The table below lists the band gaps of 9 crystals that contain oxygen, as calculated with r2SCAN in VASP. The geometries were not optimized anew: they had been relaxed beforehand with PBE. The column of mean atomic masses is derived from the formulas and not from the calculations.

```
crystal     structure  band gap (eV)  mean atomic mass (u)
SiO2           I4/mmm           5.94                  20.0
Sr2ZrSi2O8       P4bm           4.40                  34.7
NiSbO3           P4mm           0.00                  45.7
MgZn3Cd2O6       P3m1           0.43                  45.1
TiSiO4           F222           4.12                  23.3
Cd2SnO4          Imma           0.65                  58.2
AlGaCu2O4        P2/m           1.60                  36.0
SiGeO4           P6_3           4.83                  27.5
HfTiO4          P-4m2           2.73                  48.4
```

In most cases, the crystals whose mean atomic mass is higher are those whose band gap is smaller. The tendency does not hold in every case. Compare Cd2SnO4 and NiSbO3: the former has the higher mean atomic mass (58.2 u against 45.7 u), but its band gap is larger (0.65 eV against 0.00 eV).

These calculations say nothing about whether all of the crystals can be made. Some are purely hypothetical and exist only on paper.